## Effective electron mass and minimum direct gap of crystals of space group P3m1

For 6 crystals of space group P3m1, the effective electron mass and minimum direct gap were calculated with revPBE in SIESTA 5.4.2 and are given in the table. The crystal structures had been relaxed beforehand with a different method, PBEsol. Unlike the other columns, the mean atomic mass is not calculated but taken from the formula.

```
crystal,electron mass (mₑ),mean atomic mass (u),minimum direct gap (eV)
Zn2Cd2Te2SeS,0.12,90.23,0.97
Al5GaN6,0.31,24.06,3.65
Zn2Pb2Te2SeS,0.34,113.92,1.46
YScGaN3,0.36,40.93,1.82
YScInN3,0.46,48.45,2.08
KLaZnH6,0.63,27.72,1.91
```

Most crystals with a higher mean atomic mass show a smaller minimum direct gap. Compared with Zn2Cd2Te2SeS, Zn2Pb2Te2SeS goes against the tendency. Its mean atomic mass is higher (113.92 u against 90.23 u), but its minimum direct gap is larger (1.46 eV against 0.97 eV). Al5GaN6 has the largest minimum direct gap in the set, 3.65 eV, while Zn2Cd2Te2SeS has the smallest minimum direct gap, 0.97 eV.

A calculated result does not prove that a crystal can be made. Some of the crystals in this set exist only on paper.